Here are the electron affinity, ionisation energy and minimum direct gap I calculated for 9 films that contain antimony, using PBE+D3(BJ) as implemented in Quantum ESPRESSO. For the structures, I took the ones previously relaxed with PBEsol.

```
crystal            crystal structure                     film  electron affinity (eV)  ionisation energy (eV)  minimum direct gap (eV)
GaInSbN(11-20)                  P3m1                    7.7 Å                    4.31                    4.51                     0.36
AlIn2Sb2As(11-20)               P3m1                   11.1 Å                    4.03                    4.75                     0.76
GaAlSb2(11-20)                  P3m1                    8.7 Å                    3.94                    4.89                     1.27
InSb(110)                zinc blende                   13.9 Å                    3.92                    4.48                     0.56
In2SbAs(110)                       –   9 Å, Sb at the surface                    3.79                    4.42                     0.64
Zn3SbP5(001)                       –  14 Å, Sb at the surface                    3.09                    4.36                     1.78
SrCaSbI(110)                  P4/mmm                    6.6 Å                    3.04                    3.88                     0.84
Ca2SbBr(11-20)                 P-6m2                    7.9 Å                    2.70                    3.85                     1.34
CaMg2Sb2(0001)                 P-3m1                    7.5 Å                    2.50                    3.98                     1.65
```

The minimum direct gap ranges from 0.36 eV for GaInSbN(11-20) up to 1.78 eV for Zn3SbP5(001). The electron affinity and the minimum direct gap broadly run against each other here, so that a larger electron affinity usually comes with a smaller minimum direct gap. Not every pair fits, though. AlIn2Sb2As(11-20) has an electron affinity of 4.03 eV and InSb(110) one of 3.92 eV, so AlIn2Sb2As(11-20) is the one with the larger electron affinity, and still its minimum direct gap of 0.76 eV is larger than the 0.56 eV of InSb(110). GaAlSb2(11-20) is likewise out of line when set next to In2SbAs(110). It has the larger electron affinity of the two (3.94 eV, against 3.79 eV for In2SbAs(110)), while its minimum direct gap of 1.27 eV is larger than the 0.64 eV found for In2SbAs(110). A similar electron affinity does not guarantee a similar minimum direct gap: GaAlSb2(11-20) and InSb(110) have electron affinities of 3.94 eV and 3.92 eV but minimum direct gaps of 1.27 eV and 0.56 eV.